Computed density and volume per atom for crystals of two elements

The table lists the density and volume per atom of 9 crystals of two elements, calculated with AM05 in VASP 6.6.1. The listed mean atomic mass derives from composition alone, not from the calculations.

```
crystal,structure,density (g/cm³),mean atomic mass (u),volume per atom (Å³)
ZnAg,CsCl type,9.484,87,15.2
AlCl3,R-3c,2.696,33,20.5
CaSi2,R-3m,2.431,32,21.9
TlI,rock salt,6.418,166,42.9
SnO2,fluorite,7.590,50,11.0
TaRe2,CdI2 type,19.910,184,15.4
NiCu,P4/mmm,9.424,61,10.8
TlCl,rock salt,5.994,120,33.2
LaZn2,Imma,7.044,90,21.2
```

Crystals with a larger volume per atom tend to have a lower density. Compared with AlCl3, TlI has a larger volume per atom (42.9 Å³ versus 20.5 Å³) and yet a higher density (6.418 g/cm³ versus 2.696 g/cm³). The higher density of TlI comes from its heavier atoms: 166 u on average, against 33 u for AlCl3. This outweighs its larger volume per atom. ZnAg and TaRe2 have nearly the same volume per atom, 15.2 Å³ and 15.4 Å³, but their density differs clearly, 9.484 g/cm³ against 19.910 g/cm³.